Below: band gap and mean nearest-neighbour distance for 16 crystals that contain lutetium, as calculated with AM05 in VASP 6.6.1.

```
crystal,structure,band gap (eV),mean nearest-neighbour distance (Å)
LuVO4,I4_1/amd,2.83,1.8034
LuYV2O8,I-4,2.55,1.8301
LuScAl2O6,I-42m,3.08,1.9230
LuYAl2O6,Imm2,4.50,1.9500
LaLuAl2O6,I-42m,3.86,1.9830
LuYAl2O6,P4/mmm,2.90,1.9835
LuNbO4,P-4m2,1.40,2.0619
LuTaO4,P-4m2,2.42,2.0633
LuH2,fluorite,0.00,2.1511
LuYO3,P3m1,4.36,2.2233
LuN2,fluorite,0.00,2.2980
Lu2Y2O,P4/mmm,0.00,2.5795
Lu2MgSe4,spinel,1.41,2.6423
LuPdGe,P6_3mc,0.00,2.6638
LuAuGe,P6_3mc,0.00,2.7068
LuBr2,fluorite,0.00,2.9498
```

Averaged over the 10 crystals that contain oxygen, the band gap was 2.79 eV, against 0.23 eV for the rest. A larger mean nearest-neighbour distance tended to go with a smaller band gap in this table. One case ran the other way: LuYO3, with the larger mean nearest-neighbour distance (2.2233 Å against 1.8301 Å for LuYV2O8), had a band gap of 4.36 eV, larger than the 2.55 eV of LuYV2O8.